Table of volume per atom and band gap for crystals with the zinc-blende structure

The values below are calculated, not measured. They give the volume per atom and band gap of 11 crystals with the zinc-blende structure, from rSCAN runs in VASP 6.6.1. The calculations do not give the mean atomic mass. We obtain it from the formula.

```json
[
  {"crystal": "BN", "volume per atom (Å³)": 5.9, "band gap (eV)": 5.02, "mean atomic mass (u)": 12.41},
  {"crystal": "BP", "volume per atom (Å³)": 11.6, "band gap (eV)": 1.45, "mean atomic mass (u)": 20.89},
  {"crystal": "MgO", "volume per atom (Å³)": 11.8, "band gap (eV)": 4.36, "mean atomic mass (u)": 20.15},
  {"crystal": "BeSe", "volume per atom (Å³)": 17.1, "band gap (eV)": 3.09, "mean atomic mass (u)": 43.99},
  {"crystal": "AlAs", "volume per atom (Å³)": 22.8, "band gap (eV)": 1.79, "mean atomic mass (u)": 50.95},
  {"crystal": "TaGe", "volume per atom (Å³)": 24.7, "band gap (eV)": 0.00, "mean atomic mass (u)": 126.79},
  {"crystal": "TiGe", "volume per atom (Å³)": 24.7, "band gap (eV)": 0.42, "mean atomic mass (u)": 60.25},
  {"crystal": "HgS", "volume per atom (Å³)": 26.1, "band gap (eV)": 0.00, "mean atomic mass (u)": 116.33},
  {"crystal": "GeSn", "volume per atom (Å³)": 28.9, "band gap (eV)": 0.00, "mean atomic mass (u)": 95.67},
  {"crystal": "MgTe", "volume per atom (Å³)": 33.7, "band gap (eV)": 3.01, "mean atomic mass (u)": 75.95},
  {"crystal": "HgTe", "volume per atom (Å³)": 35.7, "band gap (eV)": 0.00, "mean atomic mass (u)": 164.09}
]
```

The band gap and the mean atomic mass tend to move in opposite ways. A larger band gap usually comes with a lower mean atomic mass. Compare MgTe and BP: band gap 3.01 eV and 1.45 eV, mean atomic mass 75.95 u and 20.89 u. Here the crystal with the larger band gap has the higher mean atomic mass, against the trend. The band gap averages 0.14 eV over the 3 crystals that contain germanium. Over the other crystals it averages 2.34 eV.